The table lists the Poisson's ratio, shear modulus, bulk modulus and elastic constant C44 of 16 crystals that contain oxygen, calculated with SevenNet-0 in SevenNet 0.13.0.

\begin{tabular}{lrrrrr}
\hline
crystal & structure & Poisson's ratio & shear modulus (GPa) & bulk modulus (GPa) & C44 (GPa) \\
\hline
Ni2O3 & R-3c & 0.40 & 28 & 132.1 & 23 \\
In6IrSi2O8 & Fm-3m & 0.38 & 22 & 87.2 & 20 \\
Ta3RuO8 & R-3 & 0.36 & 68 & 226.7 & 70 \\
In2FeO4 & spinel & 0.36 & 40 & 126.7 & 52 \\
TiO2 & fluorite & 0.34 & 96 & 264.0 & 49 \\
Ga2O3 & R-3c & 0.33 & 76 & 202.2 & 61 \\
Sc2GaInO6 & R3 & 0.33 & 67 & 168.8 & 64 \\
HfZnO3 & R3c & 0.33 & 72 & 181.9 & 70 \\
Ca2NbSnO6 & P4/mmm & 0.32 & 59 & 147.4 & 38 \\
HfSi2SnO8 & I-4m2 & 0.30 & 91 & 202.4 & 84 \\
KBa4P3O & I4/mcm & 0.30 & 13 & 28.1 & 10 \\
KHf2BiO6 & P4/mmm & 0.30 & 78 & 165.5 & 64 \\
LiZr2BiO6 & R3 & 0.29 & 44 & 87.1 & 39 \\
Ba2TiRuO6 & P4/mmm & 0.29 & 75 & 149.9 & 85 \\
Y2Si2O7 & Fd-3m & 0.28 & 105 & 209.6 & 100 \\
Sc2O3 & R-3 & 0.27 & 73 & 136.9 & 60 \\
\hline
\end{tabular}

In most pairs of crystals, the one with the higher bulk modulus also has the higher shear modulus. Ta3RuO8 breaks the pattern relative to KHf2BiO6. Its bulk modulus is higher (226.7 GPa against 165.5 GPa), and still its shear modulus is lower (68 GPa against 78 GPa). The 3 crystals that contain indium have a mean shear modulus of 43 GPa, the others one of 68 GPa.

Such calculations leave open whether all these crystals can be made, and several of them exist only as calculated structures.